# Computed values of formation energy, lattice parameter c and volume per atom for crystals of space group C2/c

The table below lists the formation energy, lattice parameter c and volume per atom of 6 crystals of space group C2/c, all calculated with revPBE in SIESTA.

```
crystal  formation energy (eV/atom)   c (Å)  volume per atom (Å³)
PtRu2                          0.03  5.2183                  14.5
CrSeO4                        −0.67  7.7954                  16.3
CaAg2O2                       −1.20  6.4659                  19.2
RhRu2                          0.00  5.1282                  14.0
NaBiO2                        −1.27  6.1229                  16.5
Cu2PbO2                       −0.60  6.2331                  16.4
```

The formation energy runs against the volume per atom here. In most pairs of crystals, the one with the larger volume per atom has the lower formation energy. Not every pair follows this pattern. Compare PtRu2 and RhRu2: PtRu2 has the larger volume per atom, 14.5 Å³ to 14.0 Å³, and still its formation energy, 0.03 eV/atom, is higher than the 0.00 eV/atom of RhRu2. Of all the crystals in the table, PtRu2 has the highest formation energy, at 0.03 eV/atom, and NaBiO2 the lowest formation energy, at −1.27 eV/atom.